Calculations with r2SCAN in VASP 6.6.1 give the band gaps of 8 crystals of space group C222 that contain carbon, collected in the table. The structures used here were obtained from an earlier relaxation with PBEsol. The mean atomic mass is not a calculated result but follows from the chemical formula. Whether each of these crystals can actually be made is not addressed by such calculations. Some are known only as hypothetical structures.

| crystal | mean atomic mass (u) | band gap (eV) |
|---|---|---|
| Ta4W4SiCN4 | 111 | 0.0 |
| Ge2Te6C | 103 | 0.0 |
| Ta4Nb4SiCN4 | 85 | 0.0 |
| Zr4Ta4SiCN4 | 85 | 0.0 |
| SnC2O6 | 27 | 2.9 |
| GeC2O6 | 21 | 5.0 |
| Si2CO6 | 18 | 6.6 |
| SiC2O6 | 16 | 7.3 |

Going down the group for the varied element, the band gap decreases at every step (SiC2O6 7.3 eV, GeC2O6 5.0 eV, SnC2O6 2.9 eV). A larger band gap mostly goes with a lower mean atomic mass. The mean band gap is 5.5 eV among the 4 crystals that contain oxygen and 0.0 eV among the others.